Summary of computed density of states near the Fermi level and defect formation energy for point defects in crystals that contain silicon

Listed below are the density of states near the Fermi level and defect formation energy of 17 point defects in crystals that contain silicon, each computed at the r2SCAN level with GPAW 26.7.0.

| crystal | crystal structure | defect | DOS within 0.4 eV of the Fermi level (states/eV per atom) | defect formation energy (eV) |
|---|---|---|---|---|
| SrAlSi | P-6m2 | Al-on-Si antisite, cell of 24 atoms | 0.35 | 0.57 |
| TiWSi4 | F222 | W vacancy, cell of 35 atoms | 0.31 | 2.78 |
| MoSi2C3 | P3m1 | C vacancy (site 5 of 6), cell of 47 atoms | 0.25 | 0.49 |
| CoNi3Si8 | Pmmm | Ni interstitial, cell of 25 atoms | 0.18 | 1.06 |
| Si4GeC3 | Amm2 | Ge-on-Si antisite (next to 2 C), cell of 32 atoms | 0.10 | 0.99 |
| Ti3V2Si3 | P6_3/mcm | Ti-on-V antisite, cell of 32 atoms | 0.61 | 0.00 |
| Si3C | P-4m2 | Si vacancy (next to 4 Si), cell of 31 atoms | 0.07 | −0.41 |
| Si5C | P-6m2 | C vacancy, cell of 35 atoms | 0.20 | 1.44 |
| WMoSi4 | P2_1/m | W vacancy, cell of 23 atoms | 0.09 | 3.45 |
| NbSiC2 | R3m | C vacancy (next to 1 Nb and 3 Si), cell of 27 atoms | 0.37 | 1.71 |
| ZrTi3Si4 | Cmc2_1 | Zr vacancy, cell of 31 atoms | 0.45 | 3.58 |
| YAlSi | Cmcm | Al-on-Y antisite, cell of 36 atoms | 0.32 | 3.43 |
| NbW2Si5Ge | Cm | Ge-on-W antisite (next to 2 Ge and 8 Si), cell of 27 atoms | 0.23 | 4.78 |
| SiGe | C2/c | Ge-on-Si antisite, cell of 32 atoms | 0.13 | 0.38 |
| Si5GeC4 | Cm | Si vacancy (site 4 of 5), cell of 29 atoms | 0.09 | 4.21 |
| Ta2W2Si5Ge3 | Pm | Ge vacancy (next to 2 Ge, 3 Si, 2 Ta and 3 W), cell of 23 atoms | 0.36 | 2.20 |
| Si4GeSn2C5 | P3m1 | Sn vacancy (site 2 of 2), cell of 35 atoms | 0.16 | 3.64 |

Among these crystals, the density of states near the Fermi level reached its maximum of 0.61 states/eV per atom for the Ti-on-V antisite in Ti3V2Si3 and its minimum of 0.07 states/eV per atom for the Si vacancy in Si3C. In this set of crystals, the density of states near the Fermi level varied without any apparent dependence on the defect formation energy. The mean density of states near the Fermi level was 0.46 states/eV per atom among the 3 crystals that contain titanium and 0.21 states/eV per atom among those that did not. With 3.58 eV and 3.64 eV, the Zr vacancy in ZrTi3Si4 and the Sn vacancy in Si4GeSn2C5 hardly differed in defect formation energy. Their density of states near the Fermi level, however, was 0.45 states/eV per atom and 0.16 states/eV per atom. The defects carried no charge, and the pure elements served as the reference for exchanged atoms in their energies.